Below are the Debye temperature, basal-plane lattice thermal conductivity at 300 K and Poisson's ratio of 8 crystals of space group P-4m2, each obtained from a PET-OMat-S calculation in UPET.

```
crystal    elastic Debye temperature (K)  basal-plane lattice thermal conductivity at 300 K (W/(m K))  Poisson's ratio
ScInN2                             403.1                                                           64            0.338
Cd2TeSe                            168.5                                                            5            0.340
HgCdTe2                            145.7                                                            2            0.320
In3AsP2                            270.1                                                           31            0.271
GaAlP2                             470.0                                                           48            0.243
YGaN2                              351.4                                                           27            0.368
ScGa5N6                            558.5                                                           86            0.281
ScAlGa2N4                          595.2                                                           73            0.294
```

In most cases, the Debye temperature is higher where the basal-plane lattice thermal conductivity at 300 K is higher. ScInN2 runs against this: its basal-plane lattice thermal conductivity at 300 K is higher than that of GaAlP2 (64 W/(m K) against 48 W/(m K)), yet its Debye temperature is lower (403.1 K against 470.0 K).

The 3 crystals that contain scandium have a mean basal-plane lattice thermal conductivity at 300 K of 74 W/(m K), the others one of 23 W/(m K). Range of the basal-plane lattice thermal conductivity at 300 K: from 2 W/(m K) for HgCdTe2 to 86 W/(m K) for ScGa5N6.